# How zinc vacancies differ in maximum gap near the Fermi level and maximum atomic spin moment

None of the values below were measured. The maximum gap near the Fermi level and maximum atomic spin moment of these 12 zinc vacancies were calculated with HSE06 in VASP. The atoms sit where a prior relaxation with PBE placed them.

| crystal | crystal structure | defect | max. gap near the Fermi level (eV) | max. spin moment of an atom (μB) |
|---|---|---|---|---|
| ZnCdO2 | P3m1 | Zn vacancy (site 2 of 2), cell of 31 atoms | 0.707 | 0.471 |
| Zn2PI | – | Zn vacancy (3-fold site), sheet, cell of 35 atoms | 1.010 | 0.240 |
| Zn3CdO4 | P3m1 | Zn vacancy (site 1 of 3), cell of 31 atoms | 1.155 | 0.413 |
| MgZn4CdO6 | Cm | Zn vacancy (site 2 of 4), cell of 23 atoms | 1.320 | 0.471 |
| ZnIn2Se4 | I-4 | Zn vacancy, −1% biaxial strain in the (001) plane, cell of 34 atoms | 1.350 | 0.230 |
| MgZn2O3 | P3m1 | Zn vacancy (site 2 of 2), +0.75% biaxial strain in the (0001) plane, cell of 23 atoms | 1.848 | 0.517 |
| MgZn3O4 | P3m1 | Zn vacancy (site 2 of 3), cell of 31 atoms | 1.882 | 0.487 |
| Zn2SeS | P3m1 | Zn vacancy (next to 1 S and 3 Se), −3% biaxial strain in the (0001) plane, cell of 35 atoms | 1.953 | 0.294 |
| Mg3ZnO4 | P-42m | Zn vacancy, −1% biaxial strain in the (001) plane, cell of 31 atoms | 3.048 | 0.385 |
| Zn2Al3GaO8 | R-3m | Zn vacancy, cell of 27 atoms | 3.614 | 0.493 |
| Mg2ZnO3 | Immm | Zn vacancy, cell of 29 atoms | 4.095 | 0.322 |
| MgZnO2 | R-3m | Zn vacancy, −1.6% biaxial strain in the (0001) plane, cell of 27 atoms | 4.146 | 0.192 |

Whatever connection there may be between maximum atomic spin moment and maximum gap near the Fermi level, it does not show up in these numbers. Among the 9 crystals that contain oxygen, the mean maximum atomic spin moment is 0.417 μB. For all the others it is 0.255 μB. Looking at maximum atomic spin moment alone, the Zn vacancy in MgZn2O3 leads with 0.517 μB, and the Zn vacancy in MgZnO2 trails with 0.192 μB.